# Point defects in crystals that contain nickel: maximum shift of a host atom and defect formation energy

This screening covers 13 point defects in crystals that contain nickel. For each crystal, the maximum shift of a host atom and defect formation energy were computed at the MACE-MPA-0 level using MACE.

| crystal | crystal structure | defect | max. shift of a host atom (Å) | defect formation energy (eV) |
|---|---|---|---|---|
| NbNiGe2 | P4/nmm | Nb interstitial, cell of 33 atoms | 0.59 | 3.329 |
| CaNi2P2 | I4/mmm | Ca-on-Ni antisite, cell of 25 atoms | 0.25 | 2.171 |
| NiPt3Si4 | I4mm | Pt vacancy (10-fold site), cell of 31 atoms | 0.27 | 2.058 |
| FeNi2Pt | Cmmm | Pt vacancy, cell of 31 atoms | 0.09 | 2.018 |
| Cd3Ni3Au2 | Pmmm | Cd vacancy (next to 4 Au, 4 Cd and 4 Ni), cell of 31 atoms | 0.20 | 0.574 |
| Al3Ni2Cu | P4mm | Cu-on-Al antisite (next to 8 Al, 1 Cu and 5 Ni), cell of 24 atoms | 0.13 | 0.517 |
| FeNi | P4/mmm | B interstitial, cell of 33 atoms | 0.16 | 0.488 |
| Ni | fcc | B interstitial, cell of 28 atoms | 0.12 | 0.192 |
| NiPtTe2 | P-3m1 | Pt-on-Ni antisite, cell of 36 atoms | 0.11 | 0.067 |
| CoNi3Si8 | Pmmm | Co-on-Si antisite (next to 2 Co, 2 Ni and 6 Si), cell of 24 atoms | 0.26 | 0.023 |
| Ni2CuAg3Sn2 | Amm2 | Ni-on-Cu antisite, cell of 32 atoms | 0.17 | 0.003 |
| CoNiPt | P3m1 | Co-on-Ni antisite, cell of 27 atoms | 0.02 | 0.003 |
| Al5Ni2Cu2Pt | P3m1 | Ni interstitial, cell of 31 atoms | 0.64 | -0.884 |

Of all crystals listed, the Ni interstitial in Al5Ni2Cu2Pt has the largest maximum shift of a host atom (0.64 Å). The Co-on-Ni antisite in CoNiPt has the smallest maximum shift of a host atom (0.02 Å). Defect formation energy and maximum shift of a host atom show no clear relation in this table.